# Notes on crystals of four elements: longitudinal speed of sound and volume per atom

The following 14 crystals of four elements were calculated with Stillinger-Weber. The program was LAMMPS. The table shows their longitudinal speed of sound and volume per atom. The mean atomic mass is not a result of the calculations. It follows directly from the formula.

```
crystal	structure	longitudinal speed of sound (km/s)	volume per atom (Å³)	mean atomic mass (u)
Hg4Te2SeS	P3m1	2.9	29.91	146
ZnHgTeSe	R3m	3.4	27.69	118
Zn3Cd4HgTe8	C2	3.4	31.74	117
ZnCd2Te2Se	I-4m2	3.7	29.92	104
Zn5Cd5Te8S2	Cm	3.8	29.12	99
Cd10Te3Se5S2	Pm	3.9	28.86	98
Cd5Te2SeS2	R3m	3.9	28.82	96
Cd2HgSeS2	I-4m2	4.1	25.85	95
Cd6TeSe3S2	P2	3.8	26.62	92
ZnCd4HgS6	Cm	4.6	23.99	76
Zn3TeSeS	Imm2	5.1	23.84	72
ZnCd5SeS5	P2	4.8	24.41	72
Zn3CdSe3S	R3m	4.8	23.24	72
Zn3Cd2SeS4	R3m	5.2	22.11	63
```

- Of all entries, Zn3Cd2SeS4 has the highest longitudinal speed of sound (5.2 km/s). At the other end stands Hg4Te2SeS, with 2.9 km/s.
- Crystals with a higher mean atomic mass tend to have a lower longitudinal speed of sound. The rule is not strict.
- Compare Cd10Te3Se5S2 and Cd6TeSe3S2. The mean atomic mass of Cd10Te3Se5S2 is higher, at 98 u against 92 u. Yet its longitudinal speed of sound is higher: 3.9 km/s against 3.8 km/s.
- Consider the 9 crystals that contain tellurium. Their mean longitudinal speed of sound is 3.8 km/s. The remaining crystals average 4.7 km/s.